# Crystals that contain silicon: volume per atom, effective electron mass and density

We calculated the volume per atom, effective electron mass and density of 20 crystals that contain silicon with LDA, using VASP. The results are shown in the table below.

```
crystal	volume per atom (Å³)	electron mass (mₑ)	density (g/cm³)
Hf2SiGeO8 (I-4)	9.690	1.229	8.4
Hf2SiSnO8 (Immm)	10.931	0.408	8.0
ZrHf4TiSi2O16 (P-4m2)	11.403	2.132	7.1
Ag2SiTeO6 (R3)	11.815	0.277	6.6
Si4GePbN8 (R3m)	9.524	0.330	6.3
Zn2SiGeN4 (P2_1)	10.536	0.285	5.7
HfSiN2O (Cc)	14.794	0.544	5.6
Zr5SiN8 (I-4)	12.706	2.684	5.6
Ge2SiN4 (P2_1/m)	11.504	0.362	4.7
SiPbS4 (P-4m2)	22.392	0.151	4.5
SiGe2 (I-4m2)	21.581	0.263	4.4
CaSiO3 (Pnma)	8.917	0.493	4.3
SiO2 (rutile)	7.720	0.468	4.3
Si5SnC6 (P3m1)	11.064	0.448	4.1
HfSiSnO6 (P2)	19.621	0.762	4.0
Mg2SiGeN4 (P2_1)	10.954	0.327	3.9
ZrSi5C6 (P3m1)	11.094	0.300	3.8
TiSiC2 (P3m1)	11.279	0.240	3.7
Ti3Si5C8 (P-4)	11.110	0.665	3.6
SiGeS4 (I4_1/a)	20.413	0.345	3.1
```

If we compare the density with the effective electron mass, no clear pattern appears. Knowing one of them here does not tell us much about the other. If we pick out the 3 crystals that contain zirconium, their mean effective electron mass comes to 1.705 mₑ. The others have a mean effective electron mass of 0.447 mₑ. With LDA, calculated volumes are usually a little smaller than measured ones. The densities are therefore slightly too high.